Here are 7 films with (010) faces, each with its electron affinity, ionisation energy, minimum direct gap and surface energy. The numbers come from calculations with PBE, run in Quantum ESPRESSO.

```
crystal,crystal structure,film,electron affinity (eV),ionisation energy (eV),minimum direct gap (eV),surface energy (J/m²)
La2LuYO6(010),Cm,7.6 Å,1.4,4.18,2.82,0.95
ScAlGaN3(010),Imm2,8.8 Å,2.6,4.50,1.93,0.91
Pb2O3(010),P2_1/c,11.5 Å,4.1,5.04,0.96,0.52
Al4SbAs3(010),Cm,8.3 Å,4.2,5.20,1.32,0.61
LiPbIO(010),C2/m,4.1 Å,2.2,5.27,3.08,0.18
Zn4SeS3(010),Cm,9.8 Å,3.8,5.95,2.16,0.38
BaCl2(010),Pnma,9.4 Å,1.8,6.86,5.08,0.22
```

- In most cases, the crystals with the larger minimum direct gap show the smaller electron affinity.
- Compare Al4SbAs3(010) with Pb2O3(010). The minimum direct gap is 1.32 eV for Al4SbAs3(010) and 0.96 eV for Pb2O3(010). The electron affinity is 4.2 eV for Al4SbAs3(010) and 4.1 eV for Pb2O3(010). So Al4SbAs3(010) has the larger minimum direct gap but the larger electron affinity.
- At the top of the electron affinity scale sits Al4SbAs3(010), with 4.2 eV. At the bottom sits La2LuYO6(010), with 1.4 eV.